Each of the 7 point defects in crystals that contain tellurium in the table has been treated with HSEsol in VASP, and the gap between filled and empty levels and maximum atomic spin moment given there are the results of these calculations. The crystal structures had been relaxed beforehand with r2SCAN.

| crystal | crystal structure | defect | gap between filled and empty levels (eV) | max. spin moment of an atom (μB) |
|---|---|---|---|---|
| Cd2TeSe | Pmn2_1 | 12.5% Bi | 0.266 | 0.4 |
| GaInAg2Te4 | I-4 | Ti-doped, cell of 40 atoms | 1.104 | 0.9 |
| Cs2MnTe2 | C2/c | K-doped, cell of 30 atoms | 2.917 | 4.4 |
| CrSiTe3 | – | Fe-doped, sheet, cell of 30 atoms | 0.840 | 3.4 |
| MgHgTeSe | R3m | Mg-on-Te antisite, cell of 28 atoms | 0.000 | 0.1 |
| Mg3Cd3Te5Se | P3m1 | Sb-doped, cell of 36 atoms | 0.000 | 0.2 |
| ZnCdTe2 | R3m | Cd vacancy, cell of 27 atoms | 0.027 | 0.2 |

Crystals with a larger gap between filled and empty levels tend to have a larger maximum atomic spin moment as well. Counter to this trend, the gap between filled and empty levels of Ti-doped GaInAg2Te4 (1.104 eV) is larger than that of Fe-doped CrSiTe3 (0.840 eV), and yet the maximum atomic spin moment of Ti-doped GaInAg2Te4 (0.9 μB) is smaller than that of Fe-doped CrSiTe3 (3.4 μB). Taken together, the 3 crystals that contain selenium reach a mean gap between filled and empty levels of 0.089 eV. For the remaining crystals the mean is 1.222 eV.